Computed formation energy, mean nearest-neighbour distance and density for crystals that contain tin

We ran PBEsol calculations in VASP 6.6.1 for 9 crystals that contain tin. The table shows the resulting formation energy, mean nearest-neighbour distance and density. The mean atomic mass was not computed. It is taken from each formula.

```
crystal,structure,formation energy (eV/atom),mean atomic mass (u),mean nearest-neighbour distance (Å),density (g/cm³)
MgZn9Sn2O12,P31m,-1.4603,43,1.997,5.63
MgSnO2,P-4m2,-1.7030,44,2.083,4.76
Mg4ZnSnO6,P2/m,-2.1470,31,2.124,4.94
Zn2GeSnP4,I-4,-0.1893,56,2.367,4.41
Co2Pt2SiSn3,Pm,-0.3792,112,2.490,10.90
TaV2Mn3Sn2,Amm2,0.0259,86,2.568,9.71
DyAuSn,P6_3mc,-0.8746,159,2.850,11.53
Ag2AuSn,F-43m,-0.0579,133,2.883,11.96
Zr5AgSn3,P6_3/mcm,-0.5783,102,2.901,8.04
```

In density, Zn2GeSnP4 sits at the bottom with 4.41 g/cm³. Ag2AuSn sits at the top with 11.96 g/cm³. In most cases, the crystal with the higher density also has the higher mean atomic mass. Compare MgZn9Sn2O12 and Zn2GeSnP4. MgZn9Sn2O12 has a higher density (5.63 g/cm³, against 4.41 g/cm³ for Zn2GeSnP4), but a lower mean atomic mass (43 u, against 56 u). The volume per atom of Zn2GeSnP4 is 20.99 Å³, and that of MgZn9Sn2O12 is 12.81 Å³. This is why Zn2GeSnP4 is less dense despite its heavier atoms. Density is mean atomic mass divided by volume per atom.